The table collects the calculated bulk modulus, density and shear modulus of 9 crystals that contain niobium, obtained with PET-OMat-S as implemented in UPET. The mean atomic mass listed in the table is obtained from the formula alone, not from the calculations.

```
crystal,mean atomic mass (u),bulk modulus (GPa),density (g/cm³),shear modulus (GPa)
Hf2Nb4B3C2 (C2),71.4,197.8,8.828,139
HfNb2Si6 (C222),59.2,160.4,6.458,116
Ta3NbO8 (P2/m),63.6,235.7,8.755,100
Ti2NbVO8 (Immm),30.6,198.9,4.554,89
NbW2C3 (P6_3/mmc),82.8,257.3,10.934,73
Zr2NbMo3N6 (P3m1),53.9,259.3,8.133,51
Ti7Nb2 (P-6m2),57.9,117.7,5.496,42
ZrNbCu2 (Pmma),77.8,132.0,7.900,26
Nb15In (Pm-3m),94.3,159.4,8.442,19
```

The highest density in the table is found for NbW2C3 (10.934 g/cm³), and the lowest density for Ti2NbVO8 (4.554 g/cm³). In most cases, the mean atomic mass is higher where the density is higher. An exception to this tendency is provided by Hf2Nb4B3C2 and Nb15In: Hf2Nb4B3C2 has the higher density of the two (8.828 g/cm³ against 8.442 g/cm³), yet its mean atomic mass (71.4 u) is lower than that of Nb15In (94.3 u). The lower density of Nb15In cannot be attributed to lighter atoms, since its atoms are heavier than those of Hf2Nb4B3C2. It arises instead from a larger volume per atom, 18.54 Å³ against 13.42 Å³.